Below are 10 crystals that contain aluminium with their density, Debye temperature and formation energy, as calculated using VASP 6.6.1 with PBEsol.

| crystal | structure | density (g/cm³) | elastic Debye temperature (K) | formation energy (eV/atom) |
|---|---|---|---|---|
| AlAgPtRu | F-43m | 12.27 | 295 | -0.149 |
| TiAlCu2 | Heusler | 6.33 | 448 | -0.322 |
| Al3Ir | Cu3Au type | 7.98 | 397 | -0.482 |
| AlGa2InO6 | P-3m1 | 5.86 | 547 | -2.083 |
| Al5RhMo2 | P4/mmm | 6.05 | 453 | -0.234 |
| BaAlGeH | P3m1 | 4.78 | 346 | -0.576 |
| ZrAl2Cu | P4/nmm | 5.31 | 451 | -0.339 |
| YSc2AlN4 | Cmmm | 4.83 | 776 | -1.735 |
| Al2InSb3 | Imm2 | 4.77 | 246 | -0.096 |
| AlSb | zinc blende | 4.21 | 281 | -0.111 |

By and large, formation energy decreases as Debye temperature increases across these crystals. Compare Al5RhMo2 with BaAlGeH. The Debye temperature of Al5RhMo2 is higher (453 K against 346 K), yet its formation energy (-0.234 eV/atom) is higher than that of BaAlGeH (-0.576 eV/atom). The highest Debye temperature in the table belongs to YSc2AlN4 (776 K), the lowest to Al2InSb3 (246 K).

These results say nothing about whether each crystal can be made. Several of the candidates exist only on paper.